Minimum direct gaps across crystals with the wurtzite structure

This section reports the minimum direct gaps of 6 crystals with the wurtzite structure. The values were computed at the PBE+D4 level using VASP. The crystal structures had been relaxed with PBEsol before these calculations. Unlike the other columns, the mean atomic mass comes from the formula alone.

| crystal | minimum direct gap (eV) | mean atomic mass (u) |
|---|---|---|
| ZnS | 2.30 | 48.7 |
| SiC | 3.96 | 20.0 |
| CdSe | 0.67 | 95.7 |
| MgSe | 2.66 | 51.6 |
| ZnSe | 1.41 | 72.2 |
| GaAs | 0.39 | 72.3 |

Crystals with a higher mean atomic mass tend to have a smaller minimum direct gap. The tendency does not hold for CdSe and GaAs. Of the two, CdSe has the higher mean atomic mass, at 95.7 u compared with 72.3 u. Its minimum direct gap, however, is larger: 0.67 eV compared with 0.39 eV. The minimum direct gap ranges from 0.39 eV for GaAs to 3.96 eV for SiC.